**Results for germanium-doped crystals that contain silicon: substitution energy, density of states near the Fermi level and change in volume per atom**

For 8 germanium-doped crystals that contain silicon, the substitution energy, density of states near the Fermi level and change in volume per atom were calculated with r2SCAN in the unnamed code. The results follow.

```
crystal    crystal structure                                                             defect  substitution energy (eV)  DOS within 0.4 eV of the Fermi level (states/eV per atom)  change in volume (%)
Nb2Si3C5                P3m1                                         Ge-doped, cell of 40 atoms                     3.013                                                        0.3                  2.70
FeSi               CsCl type                                         Ge-doped, cell of 32 atoms                     1.443                                                        0.4                  0.96
Ta2Si                   Ibam  Ge-doped, −1% biaxial strain in the (100) plane, cell of 24 atoms                     0.920                                                        0.5                  0.35
HfTiW2Si4                 Pm                                         Ge-doped, cell of 32 atoms                     0.623                                                        0.5                  0.54
ZrTiSi2               Pmn2_1                                         Ge-doped, cell of 32 atoms                     0.323                                                        0.3                  0.44
ZrTiSi4                 Amm2                                         Ge-doped, cell of 30 atoms                     0.194                                                        0.3                  0.55
Hf5Si3              P6_3/mcm                                         Ge-doped, cell of 48 atoms                     0.122                                                        0.4                  0.19
ZrSi2                   Fddd                                         Ge-doped, cell of 36 atoms                     0.045                                                        0.3                  0.35
```

Crystals with a larger change in volume per atom tend to have a higher substitution energy as well. The trend does not hold for Ge-doped ZrTiSi4 against Ge-doped Ta2Si. Although Ge-doped ZrTiSi4 has a larger change in volume per atom, 0.55 % compared with 0.35 %, its substitution energy of 0.194 eV is lower than the 0.920 eV of Ge-doped Ta2Si. The change in volume per atom ranges from 0.19 % for Ge-doped Hf5Si3 to 2.70 % for Ge-doped Nb2Si3C5.